**Transverse speed of sound and mean nearest-neighbour distance of crystals that contain cadmium**

Here we collect 8 crystals that contain cadmium. For each, the transverse speed of sound and mean nearest-neighbour distance were calculated with PET-MAD-S 1.6, using UPET.

| crystal | transverse speed of sound (km/s) | mean nearest-neighbour distance (Å) |
|---|---|---|
| Be2CdN2 (P-3m1) | 3.712 | 1.914 |
| CdGeB4 (Pmmm) | 2.796 | 2.064 |
| Mg3CdSeS3 (Pmm2) | 2.498 | 2.482 |
| Cd4Ge3SnAs8 (C2) | 2.231 | 2.507 |
| Sc4ZnCdSe8 (C2) | 1.569 | 2.535 |
| Mg2Cd3Te3Se2 (Cm) | 1.710 | 2.684 |
| Mg2Zn3Cd2HgTe8 (Cm) | 1.730 | 2.703 |
| Na2CdGe (F-43m) | 1.989 | 3.021 |

Among these crystals, Be2CdN2 has the highest transverse speed of sound, at 3.712 km/s, and Sc4ZnCdSe8 the lowest transverse speed of sound, at 1.569 km/s. There is a general tendency for the mean nearest-neighbour distance to be smaller in crystals whose transverse speed of sound is higher. Compare Na2CdGe with Sc4ZnCdSe8. Although the transverse speed of sound of Na2CdGe (1.989 km/s) is higher than that of Sc4ZnCdSe8 (1.569 km/s), the mean nearest-neighbour distance of Na2CdGe (3.021 Å) is larger than that of Sc4ZnCdSe8 (2.535 Å).